We ran PBE calculations in SIESTA for 15 crystals of space group P4/mmm and report their density and density of states near the Fermi level in the following table.

```
crystal    density (g/cm³)  DOS within 0.2 eV of the Fermi level (states/eV per atom)
NbCu2Ir               12.0                                                       0.98
MgCuPb2O4              7.0                                                       0.13
Sr2NbSnO6              5.6                                                       0.21
MgAlNi6C2              6.4                                                       0.57
NaInO                  4.8                                                       0.21
Al2Ir                  7.8                                                       0.32
Ga2CuPt               11.0                                                       0.31
Cu2AgPd               10.0                                                       0.29
Ti3Zn5                 6.5                                                       0.81
KLaNb2O6               5.7                                                       0.29
TaPb2SbO6              9.0                                                       0.16
K4Cd2CS2               3.0                                                       0.51
Ba2NbFeO6              6.2                                                       0.23
TaCrN2                10.8                                                       0.46
Mg2AgPd                6.2                                                       0.34
```

NbCu2Ir has the highest density in the table, 12.0 g/cm³, and K4Cd2CS2 the lowest, 3.0 g/cm³. Sorting by the density of states near the Fermi level does not put the density in any recognisable order here. The mean density is 10.0 g/cm³ among the 4 crystals that contain copper and 6.5 g/cm³ among all others.